Here we compare 11 crystals of three elements in terms of their formation energy and volume per atom. The values were computed with HSE06, using the unnamed plane-wave code. The mean atomic mass is included for reference. It comes from the formula, not from the calculations.

```json
[
  {"crystal": "TaPd3Rh5 (Imm2)", "formation energy (eV/atom)": -0.3067, "mean atomic mass (u)": 112.8, "volume per atom (Å³)": 14.25},
  {"crystal": "GaFe2Pt (F-43m)", "formation energy (eV/atom)": -0.4067, "mean atomic mass (u)": 94.1, "volume per atom (Å³)": 13.54},
  {"crystal": "InCuTe2 (I-42d)", "formation energy (eV/atom)": -0.4288, "mean atomic mass (u)": 108.4, "volume per atom (Å³)": 30.59},
  {"crystal": "V3WSi2 (Fmm2)", "formation energy (eV/atom)": -0.4392, "mean atomic mass (u)": 65.5, "volume per atom (Å³)": 13.32},
  {"crystal": "TiWSi4 (F222)", "formation energy (eV/atom)": -0.4518, "mean atomic mass (u)": 57.3, "volume per atom (Å³)": 13.61},
  {"crystal": "ZrNi2Sn (P6_3/mmc)", "formation energy (eV/atom)": -0.5780, "mean atomic mass (u)": 81.8, "volume per atom (Å³)": 15.73},
  {"crystal": "Zn2SeS (C2/m)", "formation energy (eV/atom)": -0.5908, "mean atomic mass (u)": 60.4, "volume per atom (Å³)": 17.71},
  {"crystal": "Ta5NbC3 (P31m)", "formation energy (eV/atom)": -0.7708, "mean atomic mass (u)": 114.9, "volume per atom (Å³)": 13.76},
  {"crystal": "Cu2GeO3 (Cm)", "formation energy (eV/atom)": -0.8282, "mean atomic mass (u)": 41.3, "volume per atom (Å³)": 11.61},
  {"crystal": "ZnGeO3 (R3c)", "formation energy (eV/atom)": -1.5681, "mean atomic mass (u)": 37.2, "volume per atom (Å³)": 9.46},
  {"crystal": "MgZrO3 (R-3)", "formation energy (eV/atom)": -3.2143, "mean atomic mass (u)": 32.7, "volume per atom (Å³)": 11.56}
]
```

The formation energy spans a range from −3.2143 eV/atom for MgZrO3 to −0.3067 eV/atom for TaPd3Rh5. There is a general tendency for the mean atomic mass to be higher where the formation energy is higher. One exception is V3WSi2: its formation energy of −0.4392 eV/atom is higher than that of Ta5NbC3 (−0.7708 eV/atom), but its mean atomic mass, 65.5 u, is lower than the 114.9 u of Ta5NbC3. Averaged over the 3 crystals that contain oxygen, the formation energy is −1.8702 eV/atom, compared with −0.4966 eV/atom for the remaining ones.